For 6 films that contain zinc, the following table gives the band gap and electron affinity as calculated with r2SCAN+D4 in VASP. A relaxation with PBEsol provides the crystal structures used here.

| crystal | crystal structure | film | band gap (eV) | electron affinity (eV) |
|---|---|---|---|---|
| Mg2ZnO3(10-10) | P-3m1 | 10.4 Å | 0.353 | 3.7 |
| SrZn2Sb2(10-11) | P-3m1 | 10.4 Å | 0.544 | 3.8 |
| BaZn2As2(101) | – | 8 Å, As at the surface | 0.976 | 3.7 |
| Zn3Hg2SeS4(010) | Imm2 | 4.0 Å | 1.837 | 3.6 |
| MgZnTe2(11-20) | R3m | 8.8 Å | 2.670 | 3.1 |
| MgZn2S3(100) | I-4m2 | 3.8 Å | 3.477 | 3.0 |

On the whole, the electron affinity falls as the band gap rises, with some exceptions. SrZn2Sb2(10-11) and Mg2ZnO3(10-10) go against this tendency: SrZn2Sb2(10-11) has the larger band gap (0.544 eV against 0.353 eV), yet its electron affinity is larger (3.8 eV against 3.7 eV). For the crystals that contain magnesium, 3 in number, the mean electron affinity is 3.3 eV, while the remaining crystals average 3.7 eV.